**Electron affinity, ionisation energy, band gap and surface energy of films that contain rubidium**

For 17 films that contain rubidium, the electron affinity, ionisation energy, band gap and surface energy given here were calculated with PBEsol, using VASP 6.6.1.

```
crystal           crystal structure    film  electron affinity (eV)  ionisation energy (eV)  band gap (eV)  surface energy (J/m²)
RbBSe3(010)                  P2_1/c  12.3 Å                    2.13                     3.8           1.67                    0.1
Rb3I2Br(110)                 P4/mmm   6.0 Å                    1.71                     5.1           3.42                    0.1
Rb4PdPtC4(11-20)              P-3m1   5.3 Å                    0.59                     1.4           0.83                    0.2
RbO(100)                       Immm   4.2 Å                    0.89                     1.9           0.99                    0.4
RbLiSe(100)                  P4/nmm  20.5 Å                    1.82                     4.0           2.16                    0.4
Rb2Se3(110)                  Cmc2_1  18.7 Å                    3.15                     3.9           0.80                    0.2
CsRbSiI5Br(010)                Imm2   4.0 Å                    4.47                     5.5           1.01                    0.1
RbAuO2(100)                    Cmcm  11.8 Å                    2.76                     3.7           0.93                    0.2
RbTlO(100)                   P4/nmm  12.7 Å                    2.97                     3.5           0.54                    0.1
RbKS3(100)                   Cmc2_1  14.7 Å                    3.30                     4.6           1.35                    0.3
CsRbPt3S4(110)                 Fmm2   5.5 Å                    3.17                     3.5           0.30                    0.8
RbCl(110)                 CsCl type  16.5 Å                    1.14                     5.5           4.36                    0.2
RbBr(110)                 CsCl type   8.6 Å                    1.58                     5.2           3.63                    0.2
CsRbCl2(110)                 P4/mmm  13.5 Å                    1.17                     5.8           4.60                    0.1
Rb3Sb(0001)                P6_3/mmc  11.1 Å                    1.83                     2.1           0.29                    0.2
RbAuS(100)                     Cmcm  13.2 Å                    2.46                     4.3           1.85                    0.2
Rb2PdCl6(111)                 Fm-3m  11.4 Å                    5.31                     6.7           1.36                    0.1
```

At the upper end of the band gap values stands CsRbCl2(110), with 4.60 eV. At the lower end stands Rb3Sb(0001), with 0.29 eV. For most pairs of crystals in the table, the one with the higher ionisation energy also has the larger band gap. An exception is CsRbSiI5Br(010) compared with RbLiSe(100): its ionisation energy is higher, 5.5 eV against 4.0 eV, yet its band gap, 1.01 eV, is smaller than the 2.16 eV of RbLiSe(100). Another case of this kind concerns Rb2PdCl6(111) and Rb3I2Br(110). The ionisation energy of Rb2PdCl6(111) is higher, at 6.7 eV as opposed to 5.1 eV, while its band gap is smaller, with 1.36 eV for Rb2PdCl6(111) and 3.42 eV for Rb3I2Br(110). A mean band gap of 3.44 eV is found for the 3 entries that contain chlorine, compared with 1.41 eV for the rest of the table.